## Calculation of work function and density of states near the Fermi level for films with (10-10) faces

Below, 10 films with (10-10) faces are listed together with their work function and density of states near the Fermi level, which were obtained from r2SCAN+rVV10 calculations in VASP. Prior to these calculations, all structures were relaxed with r2SCAN.

| crystal | crystal structure | film | work function (eV) | DOS within 0.2 eV of the Fermi level (states/eV per atom) |
|---|---|---|---|---|
| IrRu(10-10) | P-3m1 | 7.0 Å | 5.223 | 1.2 |
| RhPb(10-10) | P6/mmm | 6.5 Å | 4.092 | 0.8 |
| TaW6(10-10) | R-3 | 10.3 Å | 4.678 | 0.6 |
| FePdTe2(10-10) | P-3m1 | 10.3 Å | 4.972 | 0.6 |
| TiMoC2(10-10) | R-3m | 5.3 Å | 4.238 | 0.5 |
| VMoN2(10-10) | P-3m1 | 9.6 Å | 4.398 | 0.5 |
| NbN(10-10) | NiAs type | 12.8 Å | 3.790 | 0.3 |
| TaN(10-10) | P-62m | 16.5 Å | 4.665 | 0.2 |
| RhB(10-10) | NiAs type | 5.8 Å | 4.484 | 0.2 |
| AlP(10-10) | NiAs type | 18.6 Å | 5.986 | 0.2 |

No clear relation between the density of states near the Fermi level and the work function is seen in this table.